# Density, effective hole mass and mean nearest-neighbour distance for a set of crystals that contain phosphorus

For 9 crystals that contain phosphorus, the density, effective hole mass and mean nearest-neighbour distance were calculated with RPBE, using GPAW 26.7.0, and the results are collected in the following table.

| crystal | structure | density (g/cm³) | hole mass (mₑ) | mean nearest-neighbour distance (Å) |
|---|---|---|---|---|
| AlGa2BP4 | Pm | 3.3 | 0.30 | 2.2078 |
| ScAlGaBP4 | P1 | 2.9 | 0.78 | 2.2268 |
| GaAlP2 | P-4m2 | 3.1 | 0.28 | 2.4073 |
| Al5InP6 | P3m1 | 2.7 | 0.40 | 2.4101 |
| Al2AsP | Ima2 | 2.9 | 0.28 | 2.4302 |
| Al5GaAs3P3 | Pmm2 | 3.2 | 0.26 | 2.4371 |
| Ga2AsP | R3m | 4.4 | 0.10 | 2.4469 |
| Al2InSbP2 | I-4m2 | 3.7 | 0.20 | 2.5145 |
| Li4Zn4As3P | P-43m | 4.2 | 0.13 | 2.5695 |

- The effective hole mass ranges from 0.10 mₑ for Ga2AsP to 0.78 mₑ for ScAlGaBP4.
- Crystals with a larger mean nearest-neighbour distance tend, on the whole, to have a smaller effective hole mass.
- One departure concerns ScAlGaBP4 and AlGa2BP4. With a mean nearest-neighbour distance of 2.2268 Å, ScAlGaBP4 exceeds AlGa2BP4 (2.2078 Å), while its effective hole mass, at 0.78 mₑ, is larger than that of AlGa2BP4, at 0.30 mₑ.
- Separating out the 4 crystals that contain arsenic gives a mean effective hole mass of 0.19 mₑ for this group and 0.39 mₑ for the others.